Table of minimum direct gaps for crystals that contain copper

The table lists the minimum direct gaps of 8 crystals that contain copper, calculated with MGGAC in VASP. A prior relaxation with r2SCAN provided the crystal structures for these calculations. Values of mean atomic mass follow from each formula and are not outputs of the calculations.

```
crystal    structure  minimum direct gap (eV)  mean atomic mass (u)
CuInS2         P-4m2                    0.620                 60.62
CuInS2         I-42d                    0.654                 60.62
SrCuAs      P6_3/mmc                    0.944                 75.36
BaCu2O2     I4_1/amd                    1.531                 59.28
YCuS2          P-4m2                    2.116                 54.14
Y2InCu3O6       C2/m                    2.165                 48.27
ZnCu2SiS4     Pmn2_1                    2.192                 43.60
CuCSN         P6_3mc                    2.906                 30.41
```

Most crystals with a larger minimum direct gap show a lower mean atomic mass, although the pattern is not strict. Against this tendency, SrCuAs combines a larger minimum direct gap than CuInS2 (P-4m2) (0.944 eV against 0.620 eV) with a mean atomic mass that is higher (75.36 u against 60.62 u).